The mean nearest-neighbour distance and minimum direct gap of crystals of space group P6_3/mmc, as calculated

All values in the table come from PW91 calculations in SIESTA, and they cover the mean nearest-neighbour distance and minimum direct gap of 14 crystals of space group P6_3/mmc.

```
crystal  mean nearest-neighbour distance (Å)  minimum direct gap (eV)
Na2S                                   2.860                     1.65
MgO                                    2.045                     3.15
KNbS2                                  2.677                     1.27
AlCuO2                                 1.894                     2.55
AlInO3                                 1.964                     2.31
ScN                                    2.151                     1.15
GeO2                                   1.749                     1.81
LiNbS2                                 2.529                     1.56
GaInO3                                 2.025                     1.32
K3P                                    3.313                     0.35
SiO2                                   1.626                     5.95
Si                                     2.379                     0.95
ScInO3                                 2.105                     2.08
GaCuO2                                 1.911                     1.41
```

SiO2 has the largest minimum direct gap in the table, at 5.95 eV, and K3P the smallest, at 0.35 eV. There is a tendency for a larger minimum direct gap to come with a smaller mean nearest-neighbour distance.

Against this, Na2S has a larger minimum direct gap than ScN (1.65 eV against 1.15 eV), while its mean nearest-neighbour distance is larger: 2.860 Å against 2.151 Å. The 8 crystals that contain oxygen have a mean minimum direct gap of 2.57 eV, and the others one of 1.16 eV.